Outward shift of the neighbours and defect formation energy for point defects in crystals that contain aluminium

The table below lists the outward shift of the neighbours and defect formation energy of 12 point defects in crystals that contain aluminium, calculated with PET-OMAD-S in UPET 0.3.1.

\begin{tabular}{lrrrr}
\hline
crystal & crystal structure & defect & mean outward shift of neighbours (Å) & defect formation energy (eV) \\
\hline
Al4Ga3P7 & R3m & Ga vacancy (site 2 of 3), cell of 41 atoms & -0.156 & 4.4 \\
Al4Ga2As3N3 & P3m1 & N vacancy (next to 4 Al), cell of 35 atoms & 0.073 & 3.1 \\
AlGaPN & Pmm2 & N vacancy, cell of 31 atoms & 0.066 & 2.6 \\
HfAl3 & I4/mmm & Hf vacancy, cell of 31 atoms & -0.058 & 2.1 \\
Nb3Al5 & Pmmm & Al vacancy (site 1 of 4), cell of 31 atoms & -0.028 & 2.1 \\
Ti2TaAl5 & P4/mmm & Al vacancy (next to 8 Al and 4 Ti), cell of 31 atoms & -0.007 & 1.8 \\
ScAlN2 & C2/m & Al-on-Sc antisite (site 1 of 2), cell of 24 atoms & -0.065 & 1.4 \\
AlGaAsN & R3m & Al vacancy, cell of 27 atoms & 0.524 & 1.2 \\
Al13Os4 & C2/m & Os-on-Al antisite (site 5 of 7), cell of 34 atoms & -0.049 & 0.7 \\
TiTaAl6 & Cmmm & Ti-on-Al antisite (site 3 of 3), +1.5\% biaxial strain in the (001) plane, cell of 32 atoms & 0.010 & 0.4 \\
GaAlAs2 & P-4m2 & Al-on-Ga antisite, cell of 64 atoms & 0.001 & -0.2 \\
AlInSbP & R3m & Al-on-In antisite, cell of 28 atoms & -0.135 & -0.5 \\
\hline
\end{tabular}

In this set of crystals, the outward shift of the neighbours does not follow the defect formation energy in any clear way. The 3 crystals that contain arsenic have a mean outward shift of the neighbours of 0.199 Å, while the others average -0.047 Å.